# Table of surface energy relative to the bulk and H2, electron affinity, band gap and ionisation energy, films that contain germanium

For 10 films that contain germanium, surface energy relative to the bulk and H2, electron affinity, band gap and ionisation energy were calculated with PBE, using GPAW. The results are tabulated below.

```
crystal         crystal structure              film  surface energy against bulk and H2 (J/m²)  electron affinity (eV)  band gap (eV)  ionisation energy (eV)
Si3Ge(100)                   P2/m  19.2 Å, H-capped                                      0.191                   3.892           0.73                     4.6
SiGe6(001)                   C2/m   9.2 Å, H-capped                                      0.290                   3.636           0.76                     4.4
Si2Ge(001)                   C2/c   9.7 Å, H-capped                                      0.155                   3.718           0.83                     4.5
SiGe(010)                    Amm2  13.9 Å, H-capped                                      0.229                   3.551           0.86                     4.4
SiGeSn2(11-20)               P3m1   8.6 Å, H-capped                                      0.133                   3.678           0.91                     4.6
Ge3Sn2(100)                  C2/m   6.2 Å, H-capped                                      0.424                   3.699           1.10                     4.8
GeSn3(11-20)                 P3m1   6.8 Å, H-capped                                      0.398                   3.799           1.20                     5.0
Si3GeSn2(100)                Imm2   4.2 Å, H-capped                                      0.235                   3.540           1.30                     4.8
SiGe2(100)                   C2/m   6.0 Å, H-capped                                      0.247                   3.140           1.48                     4.6
Si4Ge(100)                   C2/m   5.6 Å, H-capped                                      0.251                   3.304           1.83                     5.1
```

The largest electron affinity in the table belongs to Si3Ge(100) (3.892 eV), the smallest to SiGe2(100) (3.140 eV). Electron affinity and band gap tend to move in opposite directions: where electron affinity is larger, band gap is usually smaller. The tendency does not hold for GeSn3(11-20) and SiGe6(001). Despite a larger electron affinity (3.799 eV against 3.636 eV), GeSn3(11-20) has a larger band gap, 1.20 eV against 0.76 eV.